## Calculated effective hole mass and band gap of crystals that contain tin

We calculated the effective hole mass and band gap of 10 crystals that contain tin. The method was PBEsol, and the program was GPAW 26.7.0. The results are in the table. The mean atomic mass came from the formula alone, not from the calculations. The band gaps here came from PBEsol. Such gaps are usually smaller than measured ones.

| crystal | structure | mean atomic mass (u) | hole mass (mₑ) | band gap (eV) |
|---|---|---|---|---|
| Ba2GeSnF12 | C2/m | 43.37 | 3.206 | 5.3 |
| Ba2SnS3 | P-3m1 | 81.59 | 1.571 | 1.4 |
| TiSn2Pb3O9 | Pm | 70.06 | 0.801 | 1.7 |
| SiGe3Sn2N8 | C2/m | 42.53 | 0.709 | 0.9 |
| Sn4Se5S3 | P1 | 80.49 | 0.417 | 1.2 |
| HfSnS4 | Imma | 70.91 | 0.322 | 0.3 |
| RbSnAs | P6_3mc | 93.03 | 0.263 | 0.3 |
| MgCdSn2P4 | I-4 | 62.25 | 0.192 | 0.9 |
| Cs2Sn2BrCl5 | Cmmm | 76.04 | 0.055 | 0.4 |
| Li2SnPbI6 | P4/mmm | 110.12 | 0.046 | 0.4 |

We saw a tendency in the table. Where the effective hole mass was larger, the band gap was mostly larger too. HfSnS4 went against this. Its effective hole mass was larger than that of MgCdSn2P4 (0.322 mₑ against 0.192 mₑ). Yet its band gap was smaller: 0.3 eV against 0.9 eV. The largest effective hole mass belonged to Ba2GeSnF12. It came to 3.206 mₑ. The smallest belonged to Li2SnPbI6, at 0.046 mₑ.